The table lists the mean nearest-neighbour distance and surface energy of 8 films with (111) faces, as calculated with SevenNet-l3i5 in SevenNet 0.13.0.

```
crystal	crystal structure	film	mean nearest-neighbour distance (Å)	surface energy (J/m²)
Sr3Ca(111)	Cu3Au type	13.6 Å	4.119	0.11
ThTl3(111)	Cu3Au type	11.0 Å	3.300	0.41
Ti3Ag(111)	Cu3Au type	9.3 Å	2.743	0.97
VPt3(111)	Cu3Au type	6.8 Å	2.702	1.52
W(111)	bcc	7.4 Å	2.500	4.78
TiCo3(111)	Cu3Au type	8.2 Å	2.497	1.78
Ni(111)	fcc	6.0 Å	2.470	1.93
Fe3Pd(111)	Cu3Au type	4.2 Å	2.416	1.48
```

Where the surface energy is higher, the mean nearest-neighbour distance is mostly smaller. One exception is given by W(111), whose surface energy (4.78 J/m²) is higher than that of Fe3Pd(111) (1.48 J/m²) while its mean nearest-neighbour distance (2.500 Å) is larger than that of Fe3Pd(111) (2.416 Å). The mean nearest-neighbour distance ranges from 2.416 Å for Fe3Pd(111) to 4.119 Å for Sr3Ca(111).